# Results: minimum direct gap, lattice parameter a and density for crystals of space group P-42m that contain nitrogen

I used SIESTA 5.4.2 with PBE to calculate the minimum direct gap, lattice parameter a and density of the 6 crystals of space group P-42m that contain nitrogen in this table. These calculations do not tell me whether all of these crystals can be made. Some of them exist only on paper.

| crystal | minimum direct gap (eV) | a (Å) | density (g/cm³) |
|---|---|---|---|
| ScAl2GaN4 | 3.2 | 4.5561 | 3.898 |
| ScGaB2N4 | 2.6 | 4.0452 | 4.337 |
| YAl2GaN4 | 2.4 | 4.6507 | 4.354 |
| Y2ScGaN4 | 0.5 | 5.0757 | 4.580 |
| Al2GaInN4 | 1.9 | 4.6174 | 4.985 |
| ScGaIn2N4 | 1.3 | 4.9297 | 5.625 |

Of all entries, Y2ScGaN4 comes out with the largest lattice parameter a (5.0757 Å). The smallest lattice parameter a is that of ScGaB2N4, at 4.0452 Å. On the whole, the minimum direct gap is smaller where the lattice parameter a is larger. An exception is ScAl2GaN4: its lattice parameter a is larger than that of ScGaB2N4 (4.5561 Å against 4.0452 Å), yet its minimum direct gap is larger (3.2 eV against 2.6 eV).